Distance to the site's neighbours, density of states near the Fermi level and change in volume per atom in bismuth-doped crystals, calculated values

The table holds 10 bismuth-doped crystals. It lists their distance to the site's neighbours, density of states near the Fermi level and change in volume per atom. VASP 6.6.1 was used to compute these with r2SCAN.

```
crystal	crystal structure	defect	mean distance to neighbours (Å)	DOS within 0.4 eV of the Fermi level (states/eV per atom)	change in volume (%)
ZrWN2	P-6m2	Bi-doped, cell of 32 atoms	2.26	0.41	2.526
TiSi	Cmmm	Bi-doped, cell of 32 atoms	2.93	0.59	4.464
RuO2	Pa-3	Bi-doped, cell of 24 atoms	2.24	0.56	6.001
Pt8Si5Ge3	Pm	Bi-doped, cell of 32 atoms	2.87	0.28	2.884
ZrHfN2	P-3m1	Bi-doped, cell of 32 atoms	2.46	0.25	2.572
VO2	P4_2/mnm	Bi-doped, cell of 24 atoms	2.23	0.36	7.116
TaWN2	Pmm2	Bi-doped, cell of 24 atoms	2.46	0.33	4.068
HfSi2	Cmcm	Bi-doped, cell of 30 atoms	2.84	0.28	2.940
AlRu	CsCl type	Bi-doped, cell of 32 atoms	2.81	0.56	2.974
Pt	fcc	Bi-doped, cell of 27 atoms	2.83	1.34	2.072
```

Knowing the density of states near the Fermi level does not help to predict the change in volume per atom for these crystals. The density of states near the Fermi level ranges from 0.25 states/eV per atom to 1.34 states/eV per atom. The low end is Bi-doped ZrHfN2. The high end is Bi-doped Pt.